Point defects in crystals that contain niobium compared by maximum shift of a host atom, maximum gap near the Fermi level and defect formation energy

Below are 8 point defects in crystals that contain niobium with their maximum shift of a host atom, maximum gap near the Fermi level and defect formation energy, all computed at the PBE level using VASP 6.6.1.

| crystal | crystal structure | defect | max. shift of a host atom (Å) | max. gap near the Fermi level (eV) | defect formation energy (eV) |
|---|---|---|---|---|---|
| LiTaNbAgO6 | C2 | Li interstitial, cell of 31 atoms | 0.18 | 2.26 | −0.7 |
| TaNbO5 | Cm | H interstitial, cell of 29 atoms | 0.33 | 1.97 | 0.3 |
| RbNbO3 | P4mm | Rb vacancy, cell of 29 atoms | 0.16 | 1.80 | 3.6 |
| LaScNb2O8 | I-4 | Cu interstitial, cell of 25 atoms | 0.19 | 1.65 | 4.3 |
| K3Nb3B2O12 | P-62m | Nb-on-K antisite, cell of 40 atoms | 0.59 | 2.49 | 5.9 |
| TaNbP2O10 | P4mm | O vacancy (site 3 of 4), cell of 27 atoms | 0.21 | 2.51 | 6.7 |
| LiNbO3 | R-3 | Nb vacancy, cell of 39 atoms | 0.54 | 2.61 | 15.9 |
| NbBO4 | I4_1/amd | Nb vacancy, cell of 35 atoms | 0.11 | 1.70 | 16.7 |

The largest maximum gap near the Fermi level in the table belongs to the Nb vacancy in LiNbO3 (2.61 eV), the smallest to the Cu interstitial in LaScNb2O8 (1.65 eV). Broadly, a larger maximum gap near the Fermi level goes with a larger maximum shift of a host atom in this set. Despite a maximum gap near the Fermi level of 1.80 eV, larger than the 1.65 eV of the Cu interstitial in LaScNb2O8, the Rb vacancy in RbNbO3 has a maximum shift of a host atom of 0.16 Å, which is smaller than the 0.19 Å of the Cu interstitial in LaScNb2O8. The maximum gap near the Fermi level of the Nb-on-K antisite in K3Nb3B2O12 is 2.49 eV and that of the O vacancy in TaNbP2O10 is 2.51 eV, nearly equal, but the maximum shifts of a host atom differ clearly, 0.59 Å versus 0.21 Å.

For the defect energies, atoms are exchanged with the pure elements, and every defect is neutral.